**Computed net spin moment per atom, volume per atom and longitudinal speed of sound for crystals that contain oxygen**

The table below lists the net spin moment per atom, volume per atom and longitudinal speed of sound of 6 crystals that contain oxygen, all calculated with PBE in VASP.

```
crystal          net moment per atom (μB)  volume per atom (Å³)  longitudinal speed of sound (km/s)
NiO (R-3m)                            0.0                   9.2                                6.63
MnAs2O6 (P-31m)                       0.6                  10.9                                6.55
TaVO4 (Cmmm)                          0.3                  11.3                                6.72
HfNiO3 (R-3)                          0.4                  11.4                                5.52
Ni2PtTeO6 (R3)                        0.4                  11.6                                5.19
EuO (rock salt)                       3.5                  16.2                                4.61
```

The longitudinal speed of sound and the volume per atom tend to move in opposite directions: where the longitudinal speed of sound is higher, the volume per atom is mostly smaller. This is not without exceptions. TaVO4, whose longitudinal speed of sound of 6.72 km/s is higher than that of NiO (6.63 km/s), has a volume per atom of 11.3 Å³, which is larger than the 9.2 Å³ of NiO. Of all the crystals in the table, TaVO4 shows the highest longitudinal speed of sound (6.72 km/s) and EuO the lowest (4.61 km/s).